## Calculated Young's modulus and elastic constant C33 of crystals that contain arsenic

The table covers 17 crystals that contain arsenic. Each row gives Young's modulus and elastic constant C33 as calculated with MACE-MPA-0, using MACE.

| crystal | structure | Young's modulus (GPa) | C33 (GPa) |
|---|---|---|---|
| Al2AsP | R-3m | 112 | 140.32 |
| Al3AsP2 | I-4m2 | 110 | 127.42 |
| In4As3P | I-42m | 61 | 74.75 |
| AlAs | wurtzite | 91 | 161.29 |
| AlIn2As2N | P3m1 | 72 | 129.36 |
| AlGa3Sb3As | R3m | 66 | 100.44 |
| ScAlAsN | P3m1 | 50 | 89.82 |
| BaAu4As2 | R-3m | 28 | 78.72 |
| Al6GaAs6P | R3m | 96 | 149.64 |
| In6AsP5 | P3m1 | 71 | 115.77 |
| AlGa2SbAs2N2 | P3m1 | 51 | 108.35 |
| MgSiAs2 | P3m1 | 33 | 109.56 |
| Zr2Ru2AsP | P-6 | 237 | 306.53 |
| BAsO4 | I-4 | 95 | 108.78 |
| Al4GaAs3P2 | I-4m2 | 100 | 113.18 |
| Al3As2P | P3m1 | 98 | 155.62 |
| Al3SbAs2 | I-4m2 | 77 | 94.58 |

As a rule, though not a strict one, a crystal with a higher elastic constant C33 also has a higher Young's modulus. AlAs and Al3AsP2 go against this: AlAs has the higher elastic constant C33 (161.29 GPa against 127.42 GPa), yet its Young's modulus is lower, 91 GPa against 110 GPa. Zr2Ru2AsP has the highest elastic constant C33 in the table, 306.53 GPa, and In4As3P the lowest, 74.75 GPa.